We ran PBE calculations in the unnamed code on 8 crystals that contain cadmium, and what you see in the table are the resulting formation energy and density of states near the Fermi level. Keep in mind that the mean atomic mass comes from the formula, not from the calculations.

```
crystal     structure  mean atomic mass (u)  formation energy (eV/atom)  DOS within 0.2 eV of the Fermi level (states/eV per atom)
CdHg2          I4/mmm                171.20                      0.0372                                                       0.31
Cd2Bi            Fmmm                144.60                      0.0765                                                       0.44
SrVCdO4          I4mm                 45.00                     −2.1037                                                       0.34
YCdPt2P        P4/nmm                124.49                     −0.6270                                                       0.48
La2MgCdAg4     P4/mmm                105.75                     −0.2808                                                       0.97
CdNi3C          Pm-3m                 60.10                     −0.0118                                                       0.84
CdRuAsP           R3m                 79.84                      0.0635                                                       0.71
MgCd2CuO4        P3m1                 47.08                     −1.1817                                                       0.46
```

The density of states near the Fermi level spans from 0.31 states/eV per atom for CdHg2 up to 0.97 states/eV per atom for La2MgCdAg4. Mean atomic mass and density of states near the Fermi level don't seem to be connected in any clear way for these crystals. Whether all of these crystals can be made is a separate question that calculations of this kind do not answer, since some exist only on paper.